## Computed densities of states near the Fermi level of crystals of space group P4/mmm

For 6 crystals of space group P4/mmm, densities of states near the Fermi level were calculated with LDA in FLEUR MaX-R8.1 and are tabulated below. Geometries come from an earlier relaxation with PBEsol. Unlike the other columns, the mean atomic mass is fixed by the formula alone.

```json
[
  {"crystal": "NiCu6Pt", "DOS within 0.2 eV of the Fermi level (states/eV per atom)": 0.49, "mean atomic mass (u)": 79},
  {"crystal": "Ba2TiNbO6", "DOS within 0.2 eV of the Fermi level (states/eV per atom)": 0.20, "mean atomic mass (u)": 51},
  {"crystal": "Y2PCl3", "DOS within 0.2 eV of the Fermi level (states/eV per atom)": 0.25, "mean atomic mass (u)": 53},
  {"crystal": "Mg2ZnPd", "DOS within 0.2 eV of the Fermi level (states/eV per atom)": 0.30, "mean atomic mass (u)": 55},
  {"crystal": "ZnNi", "DOS within 0.2 eV of the Fermi level (states/eV per atom)": 0.30, "mean atomic mass (u)": 62},
  {"crystal": "GaPt5P", "DOS within 0.2 eV of the Fermi level (states/eV per atom)": 0.15, "mean atomic mass (u)": 154}
]
```

Mean atomic mass and density of states near the Fermi level show no clear relation in this table. NiCu6Pt has the highest density of states near the Fermi level (0.49 states/eV per atom), GaPt5P the lowest (0.15 states/eV per atom).